### Minimum direct gap, effective electron mass and effective hole mass of crystals of three elements

FLEUR calculations at the PBE level were carried out for 17 crystals of three elements, and the resulting minimum direct gap, effective electron mass and effective hole mass are tabulated below. Mean atomic masses are obtained from the formulas alone and were not calculated.

```
crystal,mean atomic mass (u),minimum direct gap (eV),electron mass (mₑ),hole mass (mₑ)
GaBP2 (P-4m2),36,0.327,0.347,0.261
SnPb3Te4 (P4/mmm),156,0.429,0.130,0.091
B2PN (P-4m2),17,0.482,0.293,0.280
Pb2TeS (Pm),144,0.623,0.707,0.173
Ag3HBr2 (P-3m1),81,0.648,0.261,0.251
ZrSO (P4/nmm),46,0.788,0.434,0.480
MgSnP2 (I-42d),51,1.189,0.128,0.254
Sc3InN4 (R-3m),38,1.667,0.437,0.412
ScAlP2 (P3m1),33,1.800,0.875,2.306
Na3BrO (Pm-3m),33,1.882,0.302,1.439
RbPbCl3 (cubic perovskite),80,2.186,0.283,0.213
Mg3Zn2O5 (R-3m),28,2.261,0.306,1.087
RbCdCl3 (cubic perovskite),61,2.307,0.246,0.633
Sc2AlN3 (I-4m2),26,2.410,0.673,4.682
Ba2SrO3 (P-3m1),68,2.508,0.535,1.613
CaMgH4 (P2_1/m),11,3.143,0.781,1.057
Mg4ZnO5 (I4/mmm),24,3.439,0.337,0.850
```

The effective hole mass is mostly larger where the minimum direct gap is larger. This tendency is not followed by RbPbCl3 and ZrSO. Although RbPbCl3 has the larger minimum direct gap (2.186 eV against 0.788 eV), its effective hole mass is smaller (0.213 mₑ against 0.480 mₑ). Among the crystals listed, Sc2AlN3 has the largest effective hole mass, at 4.682 mₑ, and SnPb3Te4 the smallest, at 0.091 mₑ.